Crystals that contain oxygen: mean nearest-neighbour distance, elastic constant C12 and electronic permittivity

Here are 6 crystals that contain oxygen with their mean nearest-neighbour distance, elastic constant C12 and electronic permittivity. These values come from PBE+D3(BJ) calculations run in Quantum ESPRESSO 7.5.

| crystal | mean nearest-neighbour distance (Å) | C12 (GPa) | electronic relative permittivity |
|---|---|---|---|
| BiIO (P4/nmm) | 2.69 | 42.1 | 8.00 |
| CdH2O2 (P-3m1) | 1.24 | 53.5 | 3.53 |
| BiBrO (P4/nmm) | 2.62 | 57.6 | 6.74 |
| BiClO (P4/nmm) | 2.57 | 68.6 | 6.15 |
| SnO2 (CdI2 type) | 2.12 | 85.1 | 4.03 |
| MgO (rock salt) | 2.10 | 87.8 | 3.19 |

There is a general tendency for the electronic permittivity to be lower when the elastic constant C12 is higher, but it is a tendency, not a strict rule. For BiClO and CdH2O2, the elastic constant C12 is 68.6 GPa and 53.5 GPa, and the electronic permittivity is 6.15 and 3.53. Here the crystal with the higher elastic constant C12 has the higher electronic permittivity, against the tendency.

Take BiClO 68.6 GPa, BiBrO 57.6 GPa, BiIO 42.1 GPa. Only one element changes, moving down the periodic table, and the elastic constant C12 goes down at each step. Of all the entries, BiIO has the lowest elastic constant C12 (42.1 GPa), while MgO has the highest (87.8 GPa). Among the 3 crystals that contain bismuth, the mean elastic constant C12 is 56.1 GPa. The remaining crystals give 75.5 GPa.